Calculated distance to the site's neighbours and change in volume per atom of sodium-doped crystals that contain tellurium

Calculated with r2SCAN in the unnamed code, the distance to the site's neighbours and change in volume per atom of 11 sodium-doped crystals that contain tellurium are collected in the table below.

| crystal | crystal structure | defect | mean distance to neighbours (Å) | change in volume (%) |
|---|---|---|---|---|
| ZnTe | wurtzite | Na-doped, cell of 36 atoms | 2.884 | 1.6 |
| Cu2HgSnTe4 | I-42m | Na-doped, cell of 32 atoms | 2.927 | 0.4 |
| VAg3Te4 | P-43m | Na-doped, cell of 32 atoms | 2.942 | 3.7 |
| CdTe | zinc blende | Na-doped, cell of 32 atoms | 2.966 | 0.7 |
| LiInTe2 | I-42d | Na-doped, cell of 32 atoms | 2.969 | 2.0 |
| CuAgHgGeTe4 | I-4 | Na-doped, cell of 40 atoms | 2.997 | 0.2 |
| SnPb2TeSe2 | Immm | Na-doped, cell of 30 atoms | 3.111 | -0.8 |
| GeTe | R3m | Na-doped, cell of 32 atoms | 3.119 | -0.3 |
| Pb5Te3Se2 | R-3m | Na-doped, cell of 30 atoms | 3.122 | -1.2 |
| SnPb5Te4S2 | Pm | Na-doped, cell of 24 atoms | 3.147 | -1.6 |
| PbTe | rock salt | Na-doped, cell of 32 atoms | 3.258 | -1.2 |

Where the distance to the site's neighbours is larger, the change in volume per atom is usually smaller. An exception is Na-doped LiInTe2 against Na-doped Cu2HgSnTe4: Na-doped LiInTe2 has the larger distance to the site's neighbours of the two (2.969 Å against 2.927 Å), yet its change in volume per atom of 2.0 % is larger than that of Na-doped Cu2HgSnTe4 (0.4 %). Among these crystals, Na-doped VAg3Te4 has the largest change in volume per atom, at 3.7 %, while Na-doped SnPb5Te4S2 has the smallest, at -1.6 %.